A table of films with (001) faces with their minimum direct gap, electron affinity and ionisation energy

Each row is one of 10 films with (001) faces. The minimum direct gap, electron affinity and ionisation energy come from calculations with HSE06. The program was Quantum ESPRESSO. Before these calculations, each crystal structure had been relaxed with r2SCAN.

```
crystal,crystal structure,film,minimum direct gap (eV),electron affinity (eV),ionisation energy (eV)
TiO2(001),rutile,7.4 Å,3.193,3.50,6.62
ZrTiO4(001),P2_1,5.1 Å,4.235,1.38,5.54
CaSO4(001),Cmcm,7.0 Å,7.748,1.23,8.36
MgNb2S4(001),Pnnm,6.7 Å,0.562,3.88,4.43
La3SiI5(001),P-1,9.1 Å,1.046,3.24,4.28
CdCl2(001),Pnnm,5.8 Å,3.850,4.49,8.18
SiO2(001),rutile,4.0 Å,4.154,4.18,8.08
NaHS(001),P2_1/m,11.6 Å,4.350,1.63,5.94
SrS(001),rock salt,14.9 Å,3.500,1.64,5.14
CaMoO4(001),I4_1/a,5.7 Å,5.115,3.34,8.45
```

The ionisation energy ranges from 4.28 eV for La3SiI5(001) to 8.45 eV for CaMoO4(001). Crystals with a higher ionisation energy tend to have a larger minimum direct gap as well. The rule is not strict.

CdCl2(001) is an exception. Its ionisation energy is higher than that of NaHS(001) (8.18 eV against 5.94 eV). Yet its minimum direct gap is smaller: 3.850 eV against 4.350 eV. Likewise, compare TiO2(001) with ZrTiO4(001). With 6.62 eV, TiO2(001) has the higher ionisation energy, while ZrTiO4(001) has 5.54 eV. Still, the minimum direct gap of TiO2(001) is smaller: 3.193 eV, whereas ZrTiO4(001) has 4.235 eV. Split the table in two. The 5 crystals that contain oxygen have a mean ionisation energy of 7.41 eV. The others have a mean of 5.59 eV.